Computed minimum direct gap and ionisation energy for films that contain oxygen

For 12 films that contain oxygen, the minimum direct gap and ionisation energy were calculated with LAK using VASP, and the results are collected in the table below. Prior to these calculations, the crystal structures were relaxed with PBE.

| crystal | crystal structure | film | minimum direct gap (eV) | ionisation energy (eV) |
|---|---|---|---|---|
| SrO(001) | rock salt | 15.6 Å | 2.8 | 3.9 |
| Bi2SeO2(101) | I4/mmm | 11.2 Å | 2.1 | 4.7 |
| MgO(110) | rock salt | 13.5 Å | 2.5 | 5.0 |
| KSeClO3(001) | – | 7 Å, Se at the surface | 1.6 | 6.0 |
| Ag2CO3(001) | P2_1/m | 5.0 Å | 2.1 | 6.1 |
| BaSeO4(100) | Pnma | 9.2 Å | 4.4 | 6.2 |
| Nb2O5(100) | C2/m | 19.4 Å | 2.3 | 6.2 |
| CdSnO3(001) | Pnma | 5.6 Å | 1.4 | 6.6 |
| NbVO5(100) | Pmn2_1 | 3.7 Å | 2.8 | 7.4 |
| SnO2(010) | – | 12 Å, O at the surface | 1.6 | 7.7 |
| GeO2(001) | P4_12_12 | 9.1 Å | 2.6 | 8.5 |
| SiO2(100) | P4_32_12 | 5.1 Å | 6.4 | 9.0 |

For the crystals considered here, the minimum direct gap and the ionisation energy vary largely independently of each other.